The distance to the site's neighbours, maximum gap near the Fermi level and substitution energy of 7 point defects in crystals that contain gallium were calculated with the unnamed code at the r2SCAN level and are collected in the table.

```
crystal,crystal structure,defect,mean distance to neighbours (Å),max. gap near the Fermi level (eV),substitution energy (eV)
GaN,zinc blende,"Cu-doped, cell of 32 atoms",1.98,1.41,4.29
Ga5InN6,P3m1,"C-doped, cell of 36 atoms",1.97,1.35,3.50
Ga2S3,Cc,"As-doped, cell of 40 atoms",2.43,1.54,2.00
Mg2GaCuSe4,I-42m,"I-doped, cell of 40 atoms",2.85,1.00,1.69
Ga3InP4,Amm2,"Ge-doped, cell of 32 atoms",2.46,1.42,1.55
AlGa2P3,Imm2,"Se-doped, cell of 30 atoms",2.54,1.90,0.89
Ga2HgS4,I-4,"In-doped, cell of 35 atoms",2.57,1.92,0.11
```

The maximum gap near the Fermi level ranges from 1.00 eV for I-doped Mg2GaCuSe4 to 1.92 eV for In-doped Ga2HgS4. On the whole, the substitution energy is lower where the maximum gap near the Fermi level is larger. The tendency does not hold for Cu-doped GaN against I-doped Mg2GaCuSe4: the maximum gap near the Fermi level is larger for Cu-doped GaN (1.41 eV against 1.00 eV), whereas its substitution energy is higher (4.29 eV against 1.69 eV). Cu-doped GaN and Ge-doped Ga3InP4 have nearly the same maximum gap near the Fermi level (1.41 eV and 1.42 eV) but clearly different substitution energies (4.29 eV and 1.55 eV). The energies are for neutral defects, taking the pure elements as the source and sink of atoms.